The table lists mean nearest-neighbour distance and density of states near the Fermi level for 6 crystals of space group P-6m2 that contain carbon. All values were calculated with PBEsol in SIESTA.

| crystal | mean nearest-neighbour distance (Å) | DOS within 0.2 eV of the Fermi level (states/eV per atom) |
|---|---|---|
| Li6CS | 2.1745 | 0.111 |
| ZrHfC2 | 2.3142 | 0.141 |
| ZrWC2 | 2.2115 | 0.175 |
| Na4SrSeC | 2.7976 | 0.214 |
| Nb2SiC | 2.3566 | 0.430 |
| In6CS | 2.5086 | 0.527 |

The mean nearest-neighbour distance and the density of states near the Fermi level tend to go together. A larger mean nearest-neighbour distance usually comes with a higher density of states near the Fermi level. Not every pair fits. For ZrHfC2 the mean nearest-neighbour distance is 2.3142 Å, for ZrWC2 it is 2.2115 Å, so ZrHfC2 has the larger mean nearest-neighbour distance. Its density of states near the Fermi level, 0.141 states/eV per atom, is still lower than that of ZrWC2, 0.175 states/eV per atom. Of these crystals, In6CS has the highest density of states near the Fermi level, at 0.527 states/eV per atom. Li6CS has the lowest density of states near the Fermi level, at 0.111 states/eV per atom.